# Calculated distance to the site's neighbours, change in volume per atom and maximum gap near the Fermi level of point defects in crystals that contain tin

Calculated values of the distance to the site's neighbours, change in volume per atom and maximum gap near the Fermi level are presented for 20 point defects in crystals that contain tin. The calculations were carried out with VASP at the PBEsol level.

```
crystal,crystal structure,defect,mean distance to neighbours (Å),change in volume (%),max. gap near the Fermi level (eV)
Ba2TiSnO6,Fm-3m,"Ga-doped, cell of 40 atoms",2.049,-1.01,3.01
TiSnPb2O6,P4mm,"Sc-doped, cell of 40 atoms",2.106,0.43,2.38
Si2SnO6,C2,"N-doped, cell of 36 atoms",1.771,-2.42,2.48
BaSrCa2Sn2,Pmn2_1,"Y-doped, cell of 24 atoms",3.114,-0.67,0.29
Si4SnC5,R3m,"P-doped, cell of 40 atoms",2.192,2.85,0.94
SiGe2Sn3N8,Pm,"In-doped, cell of 28 atoms",2.086,1.03,0.97
SnSiO4,C222_1,"Al-doped, cell of 24 atoms",1.749,2.18,3.03
SnO2,rutile,6.25% Ge,2.451,8.25,0.52
Hf2SiSnO8,I-4m2,"Bi-doped, cell of 24 atoms",2.151,3.16,1.75
Si4Ge5Sn,Cm,"Al-doped, cell of 30 atoms",2.459,0.63,0.23
SiGe4SnN8,C2/m,6.25% C,2.031,0.90,0.97
SiSnC2,P-4m2,6.25% N,2.061,-0.39,0.78
SnS2,Fd-3m,"As-doped, cell of 24 atoms",2.716,0.40,0.29
GeSnS4,I-4,"Bi-doped, cell of 30 atoms",2.599,2.83,1.20
HfSnO4,Cmmm,"6.25% F, +3% biaxial strain in the (001) plane",2.241,1.33,1.98
SiGe2SnO8,Imm2,"Al-doped, cell of 36 atoms",1.923,-0.17,2.05
SnC,P6_3mc,"25% V, +0.8% biaxial strain in the (0001) plane",2.057,-5.15,0.45
Cu2ZnSnS4,I-4,"Cd-doped, +2% biaxial strain in the (001) plane, cell of 32 atoms",2.517,2.24,0.21
BaSrTiSnO6,I-4,"Ni-doped, cell of 40 atoms",1.919,-1.15,2.03
Mg3ZnSn2O8,R-3m,"Ge-doped, cell of 28 atoms",1.807,-2.55,1.42
```

Values of the distance to the site's neighbours range from 1.749 Å for Al-doped SnSiO4 to 3.114 Å for Y-doped BaSrCa2Sn2. The maximum gap near the Fermi level and the distance to the site's neighbours broadly move in opposite directions: where the former is larger, the latter is usually smaller. One exception is Bi-doped GeSnS4 relative to SnC with 25% V. The maximum gap near the Fermi level is 1.20 eV for Bi-doped GeSnS4 and 0.45 eV for SnC with 25% V, but the distance to the site's neighbours of Bi-doped GeSnS4, 2.599 Å, is larger than the 2.057 Å of SnC with 25% V. Averaged over the 3 crystals that contain sulfur, the distance to the site's neighbours is 2.611 Å. For the other crystals the mean is 2.127 Å.